Calculated basal-plane lattice thermal conductivity at 300 K and refractive index for crystals that contain magnesium

This table covers 8 crystals that contain magnesium. It shows basal-plane lattice thermal conductivity at 300 K and refractive index. Each value is a PBEsol result from VASP.

```
crystal    structure  basal-plane lattice thermal conductivity at 300 K (W/(m K))  long-wavelength refractive index
MgGeO3           R-3                                                         16.6                               1.9
Mg2ZnCdO4       R-3m                                                          8.1                               2.1
Mg2PI           R-3m                                                          2.0                               2.7
MgCdS2          P3m1                                                         13.3                               2.2
CaMgC2O6         R-3                                                          7.3                               1.7
MgZn2O3        I-4m2                                                         34.4                               2.1
MgS           P6_3mc                                                         24.2                               2.0
MgGeN2          R-3m                                                         19.9                               2.5
```

In this table, basal-plane lattice thermal conductivity at 300 K and refractive index show no clear relation. The highest refractive index belongs to Mg2PI (2.7). The lowest refractive index belongs to CaMgC2O6 (1.7).